Listed below are 12 point defects in crystals that contain arsenic. For each, the change in volume per atom, substitution energy and distance to the site's neighbours were obtained by calculation with PET-MAD-S 1.6 in UPET.

```
crystal     crystal structure                      defect  change in volume (%)  substitution energy (eV)  mean distance to neighbours (Å)
AlGa2AsN2                P3m1  Cd-doped, cell of 24 atoms                   3.0                       2.4                            2.240
AlAs                 wurtzite  Si-doped, cell of 48 atoms                   0.2                       2.2                            2.404
Al2SbAs                 P-4m2  Sn-doped, cell of 32 atoms                   1.6                       2.1                            2.641
AlInAs2                   R3m  Ge-doped, cell of 32 atoms                   0.1                       1.6                            2.486
AlGa3SbAs3               Amm2  Hg-doped, cell of 32 atoms                   1.0                       1.3                            2.623
GaIn2Sb2As             Pmn2_1  Sn-doped, cell of 24 atoms                   1.9                       1.2                            2.719
AlGa2InAs4                 Pm  Ge-doped, cell of 32 atoms                   0.4                       1.0                            2.482
GaAs                 wurtzite  Zn-doped, cell of 48 atoms                  -0.2                       0.4                            2.428
Al2Ga3As5                 R3m  Se-doped, cell of 40 atoms                   0.5                      -0.2                            2.575
ZnSiBiAs                  R3m   S-doped, cell of 28 atoms                  -0.1                      -0.4                            2.445
AlGaSbAs                  R3m  Se-doped, cell of 28 atoms                  -1.0                      -0.7                            2.578
Al3SbAs2                 Imm2   S-doped, cell of 30 atoms                  -2.3                      -1.2                            2.499
```

With respect to the change in volume per atom, the extremes are Cd-doped AlGa2AsN2 at 3.0 % and S-doped Al3SbAs2 at -2.3 %. Crystals with a larger change in volume per atom tend to have a higher substitution energy as well. The tendency does not hold for Sn-doped GaIn2Sb2As and Si-doped AlAs. With a change in volume per atom of 1.9 %, Sn-doped GaIn2Sb2As exceeds Si-doped AlAs (0.2 %), but the substitution energy of Sn-doped GaIn2Sb2As, 1.2 eV, is lower than that of Si-doped AlAs, 2.2 eV. The defect energies are for neutral defects, with atoms exchanged with the pure elements.